## Calculated Poisson's ratio, shear modulus, mean nearest-neighbour distance and Debye temperature of crystals of three elements

All Poisson's ratio, shear modulus, mean nearest-neighbour distance and Debye temperature values in the following table come from PET-OMat-S calculations in UPET. The table covers 8 crystals of three elements.

```
crystal            Poisson's ratio  shear modulus (GPa)  mean nearest-neighbour distance (Å)  elastic Debye temperature (K)
K3TeF (Pm-3m)                 0.23                   13                               2.8857                          225.4
Si5GeSn2 (Cmm2)               0.24                   41                               2.4614                          371.9
MnSnS2 (C2/m)                 0.30                   28                               2.6936                          296.6
Mn3Fe3Ge2 (Pmmm)              0.31                   88                               2.4661                          470.7
TaNbTe8 (P422)                0.31                   12                               2.8845                          137.6
PdW2B2 (Immm)                 0.32                  120                               2.0896                          427.1
AlGa4Co5 (P4/mmm)             0.33                   66                               2.4890                          410.5
FeCo2Ni2 (I4/mmm)             0.33                   66                               2.4665                          410.9
```

A higher shear modulus tends to come with a smaller mean nearest-neighbour distance here, although the pattern is not strict. Not every pair fits. The mean nearest-neighbour distance of AlGa4Co5 is larger than that of Si5GeSn2 (2.4890 Å against 2.4614 Å), although the shear modulus of AlGa4Co5 is higher (66 GPa against 41 GPa). The largest mean nearest-neighbour distance in the table belongs to K3TeF (2.8857 Å), the smallest to PdW2B2 (2.0896 Å).